This table brings together 11 crystals that contain oxygen and their formation energy and band gap. The numbers come from PBEsol calculations run in GPAW. The mean atomic mass is not a result of the calculations. It follows directly from the formula.

| crystal | formation energy (eV/atom) | band gap (eV) | mean atomic mass (u) |
|---|---|---|---|
| TaBiO4 (P-4m2) | -2.03 | 1.2 | 75.65 |
| Cu2PtO2 (C2/c) | -0.11 | 0.0 | 70.83 |
| ZrTi2Pb3O9 (Cm) | -2.42 | 2.1 | 63.50 |
| Ru3WO8 (P2/m) | -1.35 | 0.0 | 51.25 |
| ZrV2PbO6 (Fm-3m) | -2.01 | 0.0 | 49.63 |
| Sr3Sc2ZrO9 (P-3m1) | -3.00 | 0.0 | 39.20 |
| PdAs2O6 (P-31m) | -0.95 | 0.0 | 39.14 |
| TiSiSn2O8 (P-1) | -2.27 | 1.9 | 36.78 |
| MgZnCu2O4 (Pmmm) | -1.27 | 0.0 | 35.10 |
| SiGe2SnO8 (Cmm2) | -1.94 | 1.7 | 35.00 |
| YAlO3 (R32) | -3.18 | 4.2 | 32.78 |

On the whole, crystals with a higher formation energy have a smaller band gap, though not every pair follows this. Not every crystal fits, though. SiGe2SnO8 has a higher formation energy than Sr3Sc2ZrO9 (-1.94 eV/atom against -3.00 eV/atom), yet a larger band gap (1.7 eV against 0.0 eV).

Looking down the formation energy column, the largest value belongs to Cu2PtO2 (-0.11 eV/atom) and the smallest to YAlO3 (-3.18 eV/atom). On average, the formation energy is -2.48 eV/atom for the 3 crystals that contain zirconium and -1.64 eV/atom for the rest.